**Ionisation energy and electron affinity of films with (111) faces from calculation**

We calculated the ionisation energy and electron affinity of 8 films with (111) faces with PBE as implemented in GPAW 26.7.0, and the table that follows reports the values obtained.

```
crystal	crystal structure	film	ionisation energy (eV)	electron affinity (eV)
BaF2(111)	fluorite	10.9 Å	7.267	1.19
Ca2Mg4Sn3(111)	–	12 Å, Ca at the surface	1.956	1.89
Rb2Se(111)	antifluorite	13.8 Å	3.019	1.31
SrF2(111)	fluorite	10.1 Å	7.667	1.39
Ca2BrF3(111)	–	13 Å, Br at the surface	7.513	3.21
C(111)	diamond	4.1 Å, H-capped	4.085	1.07
Cs2SnI6(111)	Fm-3m	7.0 Å	5.773	5.07
Si(111)	diamond	9.5 Å, H-capped	4.837	3.69
```

Sorting the crystals by ionisation energy does not bring their electron affinity into any recognizable order. The ionisation energy spans a range from 1.956 eV for Ca2Mg4Sn3(111) up to 7.667 eV for SrF2(111).